# Calculated change in volume per atom and distance to the site's neighbours of silicon-doped crystals

Calculations with SevenNet-l3i5 in SevenNet gave the change in volume per atom and distance to the site's neighbours shown here. The table contains 12 silicon-doped crystals.

| crystal | crystal structure | defect | change in volume (%) | mean distance to neighbours (Å) |
|---|---|---|---|---|
| Nb3Ga | Pm-3n | Si-doped, cell of 32 atoms | −0.465 | 2.8643 |
| Bi2SeO2 | I4/mmm | Si-doped, cell of 25 atoms | 4.598 | 2.7336 |
| Zr2SnC | P6_3/mmc | Si-doped, cell of 32 atoms | 2.845 | 2.5292 |
| AlP | Imm2 | Si-doped, −1% biaxial strain in the (110) plane, cell of 32 atoms | 0.504 | 2.4275 |
| ZnS | zinc blende | Si-doped, cell of 32 atoms | 0.434 | 2.2263 |
| Sc3InN4 | C2/m | Si-doped, cell of 32 atoms | −2.308 | 2.0716 |
| Al2CuO4 | spinel | Si-doped, cell of 28 atoms | −0.352 | 1.8224 |
| Ga2InN3 | P3m1 | Si-doped, cell of 36 atoms | −0.624 | 1.8086 |
| Al2GaB3N6 | P3m1 | Si-doped, cell of 48 atoms | 1.681 | 1.7985 |
| AlBN2 | Pmc2_1 | Si-doped, cell of 64 atoms | 1.338 | 1.7574 |
| Ga2O3 | C2/m | Si-doped, cell of 30 atoms | 0.482 | 1.6692 |
| Ga4CdO7 | C2/c | Si-doped, cell of 24 atoms | −0.442 | 1.6649 |

The change in volume per atom ranges from −2.308 % for Si-doped Sc3InN4 to 4.598 % for Si-doped Bi2SeO2. The distance to the site's neighbours varies without a clear pattern when the crystals are compared by change in volume per atom.